11 films that contain nickel are listed below with their density of states near the Fermi level and work function. All values were calculated with BEEF-vdW in VASP 6.6.1. All structures had been relaxed with PBEsol prior to the calculations.

```
crystal           crystal structure                     film  DOS within 0.2 eV of the Fermi level (states/eV per atom)  work function (eV)
Ni9Si16Ge2(311)                   –  15 Å, Ge at the surface                                                       0.20                4.85
NiSi2(311)                        –  15 Å, Si at the surface                                                       0.21                5.12
Al2Ni9Si16(311)                   –  15 Å, Al at the surface                                                       0.33                4.93
NiGe(110)                      Pnma                    8.7 Å                                                       0.46                4.67
Ta10CoNiMo8(110)                  –   9 Å, Ni at the surface                                                       0.81                4.81
Ni3Cu4(100)                    C2/m                    8.2 Å                                                       0.94                4.85
Fe3Ni2Pt(100)                  Pmma                    5.5 Å                                                       1.00                5.00
Sc5NiCu2Ag2(110)                  –   9 Å, Cu at the surface                                                       1.01                3.49
Sc5NiAg4(110)                     –   9 Å, Ag at the surface                                                       1.03                3.63
InNi3(10-10)               P6_3/mmc                   13.7 Å                                                       1.04                4.58
CoNi(11-20)                 WC type                    7.3 Å                                                       1.40                4.64
```

- In most cases, the density of states near the Fermi level is lower where the work function is larger.
- Fe3Ni2Pt(100) runs against this: its work function is larger than that of NiGe(110) (5.00 eV against 4.67 eV), yet its density of states near the Fermi level is higher (1.00 states/eV per atom against 0.46 states/eV per atom).
- Of all entries, CoNi(11-20) shows the highest density of states near the Fermi level (1.40 states/eV per atom) and Ni9Si16Ge2(311) the lowest density of states near the Fermi level (0.20 states/eV per atom).
- NiGe(110) and CoNi(11-20) have nearly the same work function (4.67 eV and 4.64 eV) but clearly different density of states near the Fermi level (0.46 states/eV per atom and 1.40 states/eV per atom).
- The mean density of states near the Fermi level is 0.25 states/eV per atom among the 3 crystals that contain silicon and 0.96 states/eV per atom among the others.